This table gives the density and volume per atom of 12 crystals that contain iridium as calculated with PBEsol in VASP. The mean atomic mass is given for reference and is obtained from the formula alone.

```
crystal,density (g/cm³),volume per atom (Å³),mean atomic mass (u)
Co3Ir (P3m1),13.2,11.601,92
CuIr (CsCl type),16.7,12.718,128
CoIr2 (C2/c),19.2,12.803,148
CoIrGe2 (P2_1),12.3,13.419,99
IrRu3 (Imm2),15.2,13.495,124
Al3Cu3Ir2 (P-6m2),9.5,14.339,82
HfIr2MoSi2 (Pmn2_1),13.5,14.686,119
Al8CuPtIr2 (C222),7.7,15.512,72
Ga12Co3Ir (Amm2),8.0,15.686,75
Al2Ir (antifluorite),8.2,16.664,82
YAlIr (Imma),9.5,17.898,103
Y3AgIr2 (P-3m1),10.3,20.303,127
```

Crystals with a higher mean atomic mass tend to have a higher density as well. The mean atomic mass of YAlIr is higher than that of Co3Ir, 103 u compared with 92 u, and still its density is lower: 9.5 g/cm³ for YAlIr, 13.2 g/cm³ for Co3Ir. Although the atoms of YAlIr are heavier, it is the less dense of the two because they take up more room: 17.898 Å³ per atom against 11.601 Å³ for Co3Ir. Another case of this kind involves Y3AgIr2 and HfIr2MoSi2. Although Y3AgIr2 has the higher mean atomic mass of the two, 127 u compared with 119 u, its density of 10.3 g/cm³ is lower than the value of 13.5 g/cm³ found for HfIr2MoSi2. The atoms of Y3AgIr2 are heavier than those of HfIr2MoSi2, yet Y3AgIr2 is less dense. The reason is the volume per atom, which is 20.303 Å³ for Y3AgIr2 and 14.686 Å³ for HfIr2MoSi2. In the density column, the top value is found for CoIr2 and the bottom value for Al8CuPtIr2, 19.2 g/cm³ and 7.7 g/cm³ respectively. Averaged over the 4 crystals that contain aluminium, the density is 8.7 g/cm³, and over the remaining ones it is 13.6 g/cm³.